# Calculated outward shift of the neighbours and defect formation energy of point defects in crystals that contain gallium

Each row of the table is one of 9 point defects in crystals that contain gallium. The columns give the outward shift of the neighbours and defect formation energy from LDA calculations. GPAW 26.7.0 was used for all of them.

\begin{tabular}{lrrrr}
\hline
crystal & crystal structure & defect & mean outward shift of neighbours (Å) & defect formation energy (eV) \\
\hline
Ga2Cu & P4/mmm & Ga vacancy, cell of 23 atoms & -0.071 & 1.05 \\
Ga3Ru & P4\_2/mnm & Ga vacancy (3-fold site), cell of 31 atoms & 0.026 & 2.50 \\
GaIn3As4 & P-43m & Ga-on-As antisite, cell of 32 atoms & -0.028 & 1.84 \\
GaB5As6 & Pmm2 & B vacancy (site 3 of 3), cell of 23 atoms & 0.013 & 2.02 \\
AlGa3Sb2As2 & P3m1 & Ga vacancy (next to 1 As and 3 Sb), cell of 31 atoms & -0.327 & 1.89 \\
GaAlAs2 & Cm & Al vacancy (site 2 of 3), cell of 23 atoms & -0.192 & 3.74 \\
KGa3 & I-4m2 & K vacancy (19-fold site), cell of 23 atoms & -0.071 & 1.10 \\
AlGa4As5 & Cm & As vacancy (site 5 of 5), cell of 29 atoms & -0.295 & 3.47 \\
GaAs & zinc blende & As-on-Ga antisite, cell of 32 atoms & 0.125 & 1.49 \\
\hline
\end{tabular}

The range of the outward shift of the neighbours runs from -0.327 Å for the Ga vacancy in AlGa3Sb2As2 to 0.125 Å for the As-on-Ga antisite in GaAs. Compare the defect formation energy with the outward shift of the neighbours. No clear pattern connects the two in this table. The defect energies use the pure elements as the source and sink of atoms. The defects themselves are neutral.